### Calculated maximum shift of a host atom and defect formation energy of point defects in crystals that contain hafnium

The maximum shift of a host atom and defect formation energy given below for 16 point defects in crystals that contain hafnium were obtained from PET-OMAD-S calculations performed with UPET 0.3.1.

```
crystal	crystal structure	defect	max. shift of a host atom (Å)	defect formation energy (eV)
HfNbC2	Pmmn	Hf vacancy, cell of 31 atoms	0.081	7.2
HfSi	Pnma	Si interstitial, cell of 33 atoms	0.323	5.8
Zr2HfTiSi4	Pm	Si interstitial, cell of 33 atoms	0.432	3.6
Zr4HfCN4	R-3m	Zr vacancy (next to 6 N), cell of 29 atoms	0.120	3.6
HfTi2N3	I4/mmm	Hf vacancy, cell of 29 atoms	0.117	3.4
Hf4CN3	R-3m	Hf vacancy (next to 6 N), cell of 31 atoms	0.094	2.8
HfMo2	cubic Laves	Mo vacancy, cell of 23 atoms	0.100	2.5
SrHfRu2Si2	P4mm	Ru-on-Hf antisite, cell of 24 atoms	0.233	2.5
ZrHf4N5	R-3m	Hf vacancy (site 1 of 2), cell of 29 atoms	0.081	2.4
ZrHf	WC type	Zr vacancy, +3% biaxial strain in the (0001) plane, cell of 35 atoms	0.046	2.4
Zr3HfCN3	R3m	H interstitial, cell of 33 atoms	0.104	1.1
Hf9W4S	P6_3/mmc	Hf-on-W antisite (next to 6 Hf and 6 W), cell of 28 atoms	0.040	1.0
Zr3HfIn6Au6	I-42m	Zr interstitial, cell of 33 atoms	0.736	1.0
ScHf6N8	Fm-3m	B interstitial, cell of 61 atoms	0.366	0.8
Zr2HfTiSi8	Cm	Ti-on-Zr antisite, cell of 24 atoms	0.070	0.5
HfRh3	Cu3Au type	Hf-on-Rh antisite, cell of 32 atoms	0.176	-1.1
```

The values of defect formation energy span the interval between -1.1 eV, for the Hf-on-Rh antisite in HfRh3, and 7.2 eV, for the Hf vacancy in HfNbC2. The data do not reveal any clear connection between the defect formation energy and the maximum shift of a host atom.

The defects considered are neutral. Defect energies are given with respect to the pure elements as the reservoirs for added or removed atoms.